# Mean nearest-neighbour distance and density of crystals of space group P6_322

For 7 crystals of space group P6_322, we calculated the mean nearest-neighbour distance and density with PET-OMat-S, using UPET 0.3.1. The results are collected in the table below.

```
crystal  mean nearest-neighbour distance (Å)  density (g/cm³)
Ta3FeS6                               2.3610             7.90
Nb3VSe6                               2.5710             6.53
BaFe2S4                               2.2905             3.67
SnO2                                  1.9489             3.38
GeO2                                  1.7486             3.20
CO2                                   1.3878             2.72
SiO2                                  1.6197             2.06
```

The density and the mean nearest-neighbour distance broadly rise together: a higher density usually goes with a larger mean nearest-neighbour distance. An example that departs from the trend is Ta3FeS6. Its density of 7.90 g/cm³ lies above the 6.53 g/cm³ of Nb3VSe6, yet its mean nearest-neighbour distance is smaller: 2.3610 Å against 2.5710 Å.